## Shear modulus and lattice parameter b of crystals of space group P2/m that contain sulfur

For this exercise I calculated the shear modulus and lattice parameter b of 9 crystals of space group P2/m that contain sulfur with SevenNet-l3i5, running SevenNet, and collected the results in the table below. The mean atomic mass column is taken from the formula, not from the calculations.

| crystal | mean atomic mass (u) | shear modulus (GPa) | b (Å) |
|---|---|---|---|
| ZnHgPb6S8 | 110 | 14.3 | 4.29 |
| ReMoC2S2 | 62 | 72.5 | 3.02 |
| Ge6Se5S | 72 | 32.7 | 4.00 |
| LiScNbS4 | 39 | 22.1 | 3.56 |
| FeRuS4 | 48 | 65.4 | 3.49 |
| LiScTaS4 | 52 | 22.4 | 3.56 |
| Sn6Se5S | 95 | 21.5 | 4.26 |
| MgSnPb4S6 | 97 | 25.1 | 4.13 |
| CsLuSeS | 105 | 22.7 | 4.11 |

The shear modulus ranges from 14.3 GPa for ZnHgPb6S8 up to 72.5 GPa for ReMoC2S2. On the whole, shear modulus falls as lattice parameter b rises in this table, though not in every case. Compare MgSnPb4S6 with LiScNbS4: with lattice parameter b values of 4.13 Å and 3.56 Å, the lattice parameter b of MgSnPb4S6 is larger. Its shear modulus, however, is higher, at 25.1 GPa against 22.1 GPa.